I computed formation energy and density for 11 crystals of space group R-3m with PET-MAD-S 1.6, using UPET. The results are in the table.

```
crystal     formation energy (eV/atom)  density (g/cm³)
Bi2Se3                            0.08             7.92
TlBi                              0.05            10.85
InPb                              0.01             9.27
AgPd                             −0.05            11.10
Ge4SeS3                          −0.16             4.71
In2TeS                           −0.46             6.15
Tl2BrCl                          −1.14             6.18
Na3Ag2Cl5                        −1.52             3.50
HfTi2Nb2N5                       −1.64             8.39
Ti5CN4                           −1.82             5.27
Ca2AsF                           −2.21             3.34
```

Where the density is higher, the formation energy is mostly higher as well. One exception: HfTi2Nb2N5 has a higher density than Ge4SeS3, 8.39 g/cm³ against 4.71 g/cm³, but its formation energy is lower, −1.64 eV/atom against −0.16 eV/atom. AgPd and Bi2Se3 break the tendency too. AgPd has the higher density (11.10 g/cm³ against 7.92 g/cm³), yet its formation energy is lower (−0.05 eV/atom against 0.08 eV/atom). The density is highest for AgPd, with 11.10 g/cm³, and lowest for Ca2AsF, with 3.34 g/cm³.